Calculated band gaps of crystals of space group P-1 that contain oxygen

Table 1 gives calculated values of band gaps for 6 crystals of space group P-1 that contain oxygen. The calculations used PBE and were run in VASP. The mean atomic mass is not a calculated result. It follows directly from the chemical formula.

| crystal | mean atomic mass (u) | band gap (eV) |
|---|---|---|
| Sb2O | 86.51 | 0.0 |
| SnPb2O3 | 96.85 | 1.2 |
| CdSb2O4 | 59.99 | 2.1 |
| Na3AlO3 | 20.56 | 2.4 |
| MgO | 20.15 | 2.7 |
| H6C3NO | 6.55 | 4.4 |

Where the band gap is larger, the mean atomic mass is usually lower. SnPb2O3 runs against this tendency when compared with Sb2O. Its band gap is larger, with 1.2 eV as opposed to 0.0 eV. Its mean atomic mass, however, is higher, with 96.85 u as opposed to 86.51 u. Across the table, the band gap is largest for H6C3NO and smallest for Sb2O. The two values are 4.4 eV and 0.0 eV.